This table gives 12 carbon vacancies with their density of states near the Fermi level and outward shift of the neighbours, calculated in the unnamed code with PBE.

| crystal | crystal structure | defect | DOS within 0.4 eV of the Fermi level (states/eV per atom) | mean outward shift of neighbours (Å) |
|---|---|---|---|---|
| Ti2C | Fd-3m | C vacancy, cell of 23 atoms | 0.75 | 0.021 |
| Hf8C5 | R-3m | C vacancy (site 3 of 3), cell of 25 atoms | 0.47 | 0.056 |
| TaC | P6_3mc | C vacancy (site 3 of 3), cell of 35 atoms | 0.43 | -0.206 |
| Ti3Ta3Si2C4 | P3m1 | C vacancy (site 3 of 4), cell of 47 atoms | 0.41 | 0.047 |
| Ti3CN2 | P-3m1 | C vacancy, cell of 23 atoms | 0.39 | 0.077 |
| Ta7NbC8 | C2/m | C vacancy (site 3 of 4), cell of 31 atoms | 0.34 | 0.043 |
| TiTa2NbC4 | R3m | C vacancy (next to 6 Ta), cell of 31 atoms | 0.33 | 0.034 |
| Ti3WC4 | R-3m | C vacancy (next to 3 Ti and 3 W), cell of 31 atoms | 0.28 | 0.062 |
| GeC | Imm2 | C vacancy (site 1 of 3), cell of 29 atoms | 0.26 | 0.213 |
| Si2GeSnC2 | P3m1 | C vacancy (next to 1 Si), cell of 23 atoms | 0.25 | -0.089 |
| Si3GeSn2C4 | P3m1 | C vacancy (next to 3 Si and 1 Sn), cell of 39 atoms | 0.15 | -0.058 |
| Si5GeC4 | Imm2 | C vacancy (site 2 of 2), cell of 29 atoms | 0.10 | -0.069 |

Sorting by density of states near the Fermi level gives no clear trend in outward shift of the neighbours. Outward shift of the neighbours is largest for the C vacancy in GeC (0.213 Å) and smallest for the C vacancy in TaC (-0.206 Å).